We look at 13 crystals that contain cadmium in this table. The volume per atom and bulk modulus were calculated with PBEsol, using VASP 6.6.1.

```
crystal             volume per atom (Å³)  bulk modulus (GPa)
CdSn2Te2Se (P3m1)                  28.12               52.71
Zn2CdTe3 (P3m1)                    29.96               46.56
Zn3CdO4 (P3m1)                     12.85              129.42
MgZnCd2S4 (Cm)                     22.78               63.34
SrCd4 (I4/mmm)                     25.90               44.86
CdGeAs2 (I-42d)                    25.07               60.82
ZnCdO2 (Pmc2_1)                    13.90              122.34
CaCdO2 (P-4m2)                     16.65               76.96
Zn2CdSe3 (P3m1)                    24.25               59.48
Cd4TeSe2S (P3m1)                   28.77               49.91
Cd3Te2S (P3m1)                     30.92               45.70
In4CdP4Se (R3m)                    25.92               63.45
Zn2Cd3TeS4 (I-4m2)                 24.04               62.02
```

The bulk modulus spans a range from 44.86 GPa for SrCd4 to 129.42 GPa for Zn3CdO4. Crystals with a higher bulk modulus tend to have a smaller volume per atom. Cd4TeSe2S and SrCd4 break the pattern. Cd4TeSe2S has the higher bulk modulus, at 49.91 GPa against 44.86 GPa. Its volume per atom, 28.77 Å³, is larger than the 25.90 Å³ of SrCd4.